# Films with (11-20) faces, calculated electron affinity, ionisation energy and band gap

The electron affinity, ionisation energy and band gap below were calculated for 7 films with (11-20) faces with HSE06, using VASP. Before these calculations, each structure was relaxed with r2SCAN.

```
crystal             crystal structure    film  electron affinity (eV)  ionisation energy (eV)  band gap (eV)
NaYbS2(11-20)                    R-3m   7.7 Å                   2.154                    5.74          3.589
Zn2BeSe2S(11-20)                 P3m1   9.5 Å                   3.065                    6.39          3.321
BaSrO2(11-20)                   P-6m2   5.5 Å                   1.279                    3.00          1.718
CdPbTeSe(11-20)                   R3m   8.5 Å                   3.607                    5.28          1.669
AlGa4Sb2As3(11-20)                R3m   8.3 Å                   3.749                    5.23          1.485
KSn2AsBr2(11-20)                P-6m2   8.3 Å                   3.372                    4.42          1.047
PbTe(11-20)                 NiAs type  13.5 Å                   3.749                    4.71          0.957
```

Crystals with a larger band gap mostly have a smaller electron affinity. NaYbS2(11-20) and BaSrO2(11-20) break the pattern. The band gap of NaYbS2(11-20) is larger (3.589 eV against 1.718 eV), but its electron affinity is larger (2.154 eV against 1.279 eV).